Results for crystals that contain tantalum: mean nearest-neighbour distance, density and Fermi velocity

Using VASP 6.6.1 at the LDA level, I obtained the mean nearest-neighbour distance, density and Fermi velocity of 8 crystals that contain tantalum, as listed below. The mean atomic mass is not a result of my calculations. It follows directly from the formula.

```json
[
  {"crystal": "TaRe", "structure": "Cmmm", "mean nearest-neighbour distance (Å)": 2.7110, "mean atomic mass (u)": 183.6, "density (g/cm³)": 19.402, "mean Fermi velocity (×10⁵ m/s)": 7.13},
  {"crystal": "TaGa", "structure": "P4/mmm", "mean nearest-neighbour distance (Å)": 2.7938, "mean atomic mass (u)": 125.3, "density (g/cm³)": 13.245, "mean Fermi velocity (×10⁵ m/s)": 6.45},
  {"crystal": "TaNb", "structure": "CsCl type", "mean nearest-neighbour distance (Å)": 2.8262, "mean atomic mass (u)": 136.9, "density (g/cm³)": 13.084, "mean Fermi velocity (×10⁵ m/s)": 5.51},
  {"crystal": "TiTaSi2", "structure": "Pmmm", "mean nearest-neighbour distance (Å)": 2.5652, "mean atomic mass (u)": 71.2, "density (g/cm³)": 8.117, "mean Fermi velocity (×10⁵ m/s)": 5.30},
  {"crystal": "TaPbSe2", "structure": "P-6m2", "mean nearest-neighbour distance (Å)": 2.6722, "mean atomic mass (u)": 136.5, "density (g/cm³)": 9.766, "mean Fermi velocity (×10⁵ m/s)": 5.14},
  {"crystal": "ZrTa", "structure": "Cmmm", "mean nearest-neighbour distance (Å)": 2.8742, "mean atomic mass (u)": 136.1, "density (g/cm³)": 11.926, "mean Fermi velocity (×10⁵ m/s)": 4.44},
  {"crystal": "Li2ScTa", "structure": "Pmm2", "mean nearest-neighbour distance (Å)": 2.7047, "mean atomic mass (u)": 59.9, "density (g/cm³)": 5.595, "mean Fermi velocity (×10⁵ m/s)": 3.33},
  {"crystal": "TaSiC2", "structure": "P3m1", "mean nearest-neighbour distance (Å)": 1.9489, "mean atomic mass (u)": 58.3, "density (g/cm³)": 8.076, "mean Fermi velocity (×10⁵ m/s)": 3.32}
]
```

I find the highest Fermi velocity for TaRe (7.13 ×10⁵ m/s) and the lowest for TaSiC2 (3.32 ×10⁵ m/s). In most cases, the crystal with the higher Fermi velocity also has the higher density. Not every pair follows this. For TiTaSi2 the Fermi velocity is 5.30 ×10⁵ m/s and for ZrTa it is 4.44 ×10⁵ m/s, so TiTaSi2 has the higher Fermi velocity, yet the density of TiTaSi2, 8.117 g/cm³, is lower than that of ZrTa, 11.926 g/cm³.